Crystals of two elements: minimum direct gaps

None of the numbers in this table were measured. They are the minimum direct gaps of 10 crystals of two elements, computed with LDA in Elk 10.4.9. The atomic positions and cell shapes come from an earlier relaxation with PBEsol, a different method from the one used for the values themselves. The mean atomic mass in the table is not a result of the calculations. It follows directly from the chemical formula.

```json
[
  {"crystal": "GaAs", "structure": "zinc blende", "mean atomic mass (u)": 72.32, "minimum direct gap (eV)": 0.2},
  {"crystal": "SiGe", "structure": "wurtzite", "mean atomic mass (u)": 50.36, "minimum direct gap (eV)": 0.3},
  {"crystal": "HgF2", "structure": "fluorite", "mean atomic mass (u)": 79.53, "minimum direct gap (eV)": 0.7},
  {"crystal": "Sb2O3", "structure": "P-3m1", "mean atomic mass (u)": 58.30, "minimum direct gap (eV)": 0.8},
  {"crystal": "ZnTe", "structure": "zinc blende", "mean atomic mass (u)": 96.49, "minimum direct gap (eV)": 1.1},
  {"crystal": "Ga2O3", "structure": "P-3m1", "mean atomic mass (u)": 37.49, "minimum direct gap (eV)": 2.3},
  {"crystal": "HfO2", "structure": "P4_2/mnm", "mean atomic mass (u)": 70.16, "minimum direct gap (eV)": 3.8},
  {"crystal": "AlN", "structure": "zinc blende", "mean atomic mass (u)": 20.49, "minimum direct gap (eV)": 4.1},
  {"crystal": "AlF3", "structure": "ReO3 type", "mean atomic mass (u)": 20.99, "minimum direct gap (eV)": 8.3},
  {"crystal": "BeO", "structure": "rock salt", "mean atomic mass (u)": 12.51, "minimum direct gap (eV)": 8.8}
]
```

- The largest minimum direct gap belongs to BeO (8.8 eV), while GaAs has the smallest (0.2 eV).
- Crystals with a higher mean atomic mass tend to have a smaller minimum direct gap.
- Compare ZnTe and SiGe: the mean atomic mass is higher for ZnTe (96.49 u, against 50.36 u), while the minimum direct gap is larger (1.1 eV, against 0.3 eV).